**Computed band gaps of crystals that contain indium**

Below are the band gaps of 11 crystals that contain indium. None of these numbers are measured. They come from DD-RSH-CAM calculations done in VASP 6.6.1. Before these calculations, the structures had been relaxed with a different method, r2SCAN. Unlike the other columns, the mean atomic mass does not depend on the calculations. It is given by the formula.

| crystal | band gap (eV) | mean atomic mass (u) |
|---|---|---|
| Al2GaInN4 (Amm2) | 3.29 | 36.82 |
| Sc2AlInN4 (P3m1) | 2.99 | 35.97 |
| Y2AlInN4 (P3m1) | 2.20 | 46.96 |
| Al5InSb6 (C222) | 1.74 | 81.69 |
| InP (P4_2/mnm) | 1.39 | 72.90 |
| LaInSe3 (Pnma) | 1.81 | 98.13 |
| Al3InP4 (I-42m) | 2.43 | 39.96 |
| Al3InAs4 (I-42m) | 2.08 | 61.93 |
| Al2In3Sb5 (I-4m2) | 0.88 | 100.72 |
| GaInP2 (P-4m2) | 1.75 | 61.62 |
| InBN2 (P-4m2) | 1.98 | 38.41 |

Al2GaInN4 has the largest band gap, at 3.29 eV, while Al2In3Sb5 has the smallest, at 0.88 eV. On the whole, the mean atomic mass goes down as the band gap goes up: where the band gap is larger, the mean atomic mass is usually lower. An example that does not fit is Y2AlInN4 against InBN2: 2.20 eV against 1.98 eV in band gap, but 46.96 u against 38.41 u in mean atomic mass, so the mean atomic mass of Y2AlInN4 is higher. A similar case is LaInSe3 against InP. The band gap of LaInSe3 is larger (1.81 eV versus 1.39 eV), but its mean atomic mass of 98.13 u is higher than the 72.90 u of InP. The mean band gap is 2.62 eV for the 4 crystals that contain nitrogen and 1.73 eV for all the others.